For 14 films that contain zinc we calculated the surface energy and mean nearest-neighbour distance with PET-OMAD-S in UPET, and the results are gathered in the table below.

| crystal | crystal structure | film | surface energy (J/m²) | mean nearest-neighbour distance (Å) |
|---|---|---|---|---|
| Zr4ZnPt(100) | C2/m | 21.7 Å | 2.026 | 2.811 |
| MgZnHgTe3(100) | Imm2 | 11.2 Å | 0.262 | 2.690 |
| MgZn2Te3(100) | Imm2 | 10.9 Å | 0.316 | 2.626 |
| VZn2Au(110) | P4/mmm | 3.9 Å | 1.440 | 2.581 |
| ZnCdTeSe(11-20) | R3m | 6.5 Å | 0.340 | 2.497 |
| ZnCd2Te2S(010) | Cm | 4.4 Å | 0.251 | 2.440 |
| MgZnSe2(11-20) | P3m1 | 8.2 Å | 0.369 | 2.431 |
| CdZnS2(11-20) | R3m | 9.8 Å | 0.364 | 2.359 |
| ZnHgSeS(11-20) | P3m1 | 4.0 Å | 0.170 | 2.340 |
| LaZnPO(101) | P4/nmm | 7.3 Å | 0.613 | 2.337 |
| ZnGeAsP(11-20) | R3m | 3.9 Å | 0.610 | 2.287 |
| Mg5ZnO6(100) | C2/m | 19.0 Å | 0.933 | 2.102 |
| NaYZnN2(100) | I4mm | 5.3 Å | 1.341 | 1.983 |
| MgZn2O3(11-20) | P3m1 | 6.4 Å | 1.165 | 1.901 |

The surface energy does not follow the mean nearest-neighbour distance in any recognisable pattern across this set. The mean nearest-neighbour distance ranges from 1.901 Å for MgZn2O3(11-20) up to 2.811 Å for Zr4ZnPt(100).